The table below lists elastic constant C12, effective hole mass, elastic constant C13 and electronic permittivity for 9 crystals of four elements, calculated with PBEsol in VASP.

| crystal | C12 (GPa) | hole mass (mₑ) | C13 (GPa) | electronic relative permittivity |
|---|---|---|---|---|
| ScAlB2N4 (P-42m) | 206 | 1.5 | 167.02 | 6.5 |
| Lu2GaInO6 (P-6m2) | 140 | 1.1 | 130.72 | 4.2 |
| Al2GaB3N6 (P3m1) | 166 | 0.7 | 111.00 | 5.1 |
| Zn2Al3InO8 (R-3m) | 112 | 1.8 | 105.77 | 3.8 |
| LuYV2O8 (I-4) | 130 | 2.0 | 105.60 | 5.2 |
| MgHfB2O6 (R-3) | 100 | 2.1 | 84.38 | 3.5 |
| Al2InAsP2 (I-4m2) | 33 | 0.2 | 57.77 | 9.6 |
| K2SrNb2O7 (I4/mmm) | 52 | 1.9 | 44.64 | 4.6 |
| CaZnTeSe (R3m) | 30 | 0.4 | 29.61 | 6.2 |

Sorting by elastic constant C13 roughly sorts by elastic constant C12 as well, with a higher elastic constant C13 usually meaning a higher elastic constant C12. Lu2GaInO6 goes against this: its elastic constant C13 is higher than that of Al2GaB3N6 (130.72 GPa against 111.00 GPa), yet its elastic constant C12 is lower (140 GPa against 166 GPa).